Values of formation energy, minimum direct gap, mean nearest-neighbour distance and effective hole mass for 12 crystals that contain phosphorus follow. They were calculated with rSCAN in GPAW 26.7.0.

```
crystal,structure,formation energy (eV/atom),minimum direct gap (eV),mean nearest-neighbour distance (Å),hole mass (mₑ)
AlP,zinc blende,-0.7753,3.9,2.369,0.362
Ga2AsP,R3m,-0.4809,1.4,2.395,0.168
Al3As2P,Cmc2_1,-0.6820,2.5,2.400,0.370
Al2AsP,Cm,-0.7068,2.1,2.392,0.349
GaP,zinc blende,-0.5175,2.3,2.372,0.223
Ga2AsP,Cm,-0.4847,1.5,2.394,0.203
Al2AsP,R3m,-0.7029,2.6,2.393,0.304
InBSbP,P3m1,0.0482,0.7,2.206,0.187
Al6SbAs2P3,P3m1,-0.5988,0.9,2.418,0.293
HfRhP,half-Heusler,-1.1080,1.2,2.571,0.291
Al4AsP3,Amm2,-0.7368,1.8,2.380,0.351
GaBSbP,P3m1,-0.0916,1.1,2.157,0.234
```

The effective hole mass ranges from 0.168 mₑ for Ga2AsP (R3m) to 0.370 mₑ for Al3As2P. A larger effective hole mass tends to go with a lower formation energy, with some exceptions. Compared with HfRhP, Al3As2P has the larger effective hole mass (0.370 mₑ against 0.291 mₑ), yet its formation energy of -0.6820 eV/atom is higher than the -1.1080 eV/atom of HfRhP. For the 6 crystals that contain aluminium, the effective hole mass averages 0.338 mₑ. The remaining crystals average 0.218 mₑ.